# Crystals that contain scandium: density, band gap and mean nearest-neighbour distance

The values below are calculated, not measured. They give the density, band gap and mean nearest-neighbour distance of 15 crystals that contain scandium, from optB88-vdW runs in SIESTA. The mean atomic mass needs no calculation. The formula fixes it.

| crystal | structure | density (g/cm³) | mean atomic mass (u) | band gap (eV) | mean nearest-neighbour distance (Å) |
|---|---|---|---|---|---|
| ScPO4 | I4_1/amd | 3.644 | 23 | 4.532 | 1.6605 |
| LuScCl2O2 | P4mm | 5.558 | 54 | 3.843 | 2.4044 |
| Ba2Sc4ZrHfO12 | Pm | 5.919 | 46 | 3.345 | 2.1401 |
| ScAsO4 | I4_1/amd | 4.273 | 31 | 3.120 | 1.8048 |
| ScAl3In2N6 | P31m | 4.638 | 37 | 2.183 | 1.9698 |
| ScIn3O6 | R3 | 6.187 | 49 | 1.851 | 2.1289 |
| ScGa2N3 | I-4m2 | 4.887 | 38 | 1.755 | 2.0138 |
| ScGaN2 | R-3m | 5.537 | 36 | 1.539 | 2.1947 |
| ScTi2AgO6 | I-42m | 5.210 | 34 | 1.535 | 2.0460 |
| Sc2Ge2Te5 | P-3m1 | 5.476 | 97 | 0.690 | 2.9466 |
| Sc4AlN5 | I4/m | 4.188 | 28 | 0.360 | 2.1775 |
| Sc2GeTe4 | I-4m2 | 5.362 | 96 | 0.281 | 2.9183 |
| ScNbPS2 | R3m | 3.944 | 47 | 0.000 | 2.5088 |
| Sc2GaP3 | P-6m2 | 3.683 | 42 | 0.000 | 2.6542 |
| Sc4Ge2Te5Se3 | R3m | 4.796 | 86 | 0.000 | 2.7686 |

Sc2Ge2Te5 has the largest mean nearest-neighbour distance in the table, 2.9466 Å. ScPO4 has the smallest, 1.6605 Å. In most cases, a crystal with a larger mean nearest-neighbour distance also has a higher mean atomic mass. This is a tendency, not a law. ScAl3In2N6 and Sc4AlN5 are a counterexample. With 2.1775 Å against 1.9698 Å, Sc4AlN5 has the larger mean nearest-neighbour distance. But its mean atomic mass is lower: 28 u, against 37 u for ScAl3In2N6.

The calculations say nothing about whether each crystal can be made. Some of them exist only on paper.